# Manganese-doped crystals that contain nitrogen: calculated substitution energy, change in volume per atom, gap between filled and empty levels and distance to the site's neighbours

Listed below are the substitution energy, change in volume per atom, gap between filled and empty levels and distance to the site's neighbours of 8 manganese-doped crystals that contain nitrogen. All values were calculated at the PBEsol level, with VASP used throughout.

| crystal | crystal structure | defect | substitution energy (eV) | change in volume (%) | gap between filled and empty levels (eV) | mean distance to neighbours (Å) |
|---|---|---|---|---|---|---|
| CuCSN | R3m | Mn-doped, cell of 32 atoms | 1.034 | 0.53 | 0.00 | 1.8838 |
| GaAlN2 | P3m1 | Mn-doped, cell of 48 atoms | 3.689 | 0.43 | 0.00 | 1.9599 |
| Ga3AlN4 | Pm | Mn-doped, cell of 32 atoms | 3.732 | 0.64 | 0.09 | 1.9606 |
| GaN | wurtzite | Mn-doped, cell of 36 atoms | 1.990 | 0.11 | 0.00 | 1.9608 |
| Al3Ga3In2N8 | Pm | Mn-doped, cell of 32 atoms | 3.338 | 0.55 | 0.07 | 1.9841 |
| Al2Ga3InN6 | P3m1 | Mn-doped, cell of 36 atoms | 3.455 | 0.51 | 0.15 | 1.9927 |
| LiSiNO | Pca2_1 | Mn-doped, cell of 32 atoms | 4.306 | 0.87 | 0.86 | 2.0920 |
| LiNO3 | R-3c | Mn-doped, cell of 40 atoms | 3.046 | 0.95 | 0.13 | 2.1295 |

For the 5 entries that contain gallium, the gap between filled and empty levels averages 0.06 eV. The remaining entries average 0.33 eV. A larger distance to the site's neighbours is, in most cases, accompanied by a larger gap between filled and empty levels. A departure from this tendency is seen for Mn-doped GaN and Mn-doped Ga3AlN4. Although the distance to the site's neighbours of Mn-doped GaN (1.9608 Å) is larger than that of Mn-doped Ga3AlN4 (1.9606 Å), its gap between filled and empty levels is smaller, at 0.00 eV against 0.09 eV. The energies given are for neutral defects, with atoms taken from or given to the pure elements.